# The work function and density of states near the Fermi level of films with (100) faces that contain germanium

Each of the 7 films with (100) faces that contain germanium below appears with its work function and density of states near the Fermi level. The values come from calculations with MS2 in GPAW 26.7.0. The structures we use had previously been relaxed with a different method, PBEsol.

<table>
<tr><th>crystal</th><th>crystal structure</th><th>film</th><th>work function (eV)</th><th>DOS within 0.2 eV of the Fermi level (states/eV per atom)</th></tr>
<tr><td>CaNiGeH(100)</td><td>P4/nmm</td><td>7.9 Å</td><td>3.268</td><td>0.2</td></tr>
<tr><td>CdGeTe2(100)</td><td>–</td><td>12 Å, Cd at the surface</td><td>4.632</td><td>0.3</td></tr>
<tr><td>WSiGe(100)</td><td>I4mm</td><td>8.1 Å</td><td>4.945</td><td>0.5</td></tr>
<tr><td>CoGe(100)</td><td>C2/m</td><td>17.1 Å</td><td>4.574</td><td>0.5</td></tr>
<tr><td>TiSiGe(100)</td><td>Fdd2</td><td>7.3 Å</td><td>3.981</td><td>0.7</td></tr>
<tr><td>TiGe2(100)</td><td>Fddd</td><td>7.5 Å</td><td>4.053</td><td>0.8</td></tr>
<tr><td>Hf3Ge2(100)</td><td>P4/mbm</td><td>7.1 Å</td><td>3.939</td><td>1.0</td></tr>
</table>

At the top of the range in work function stands WSiGe(100) with 4.945 eV. At the bottom stands CaNiGeH(100) with 3.268 eV. The density of states near the Fermi level and the work function show no clear relation in this table.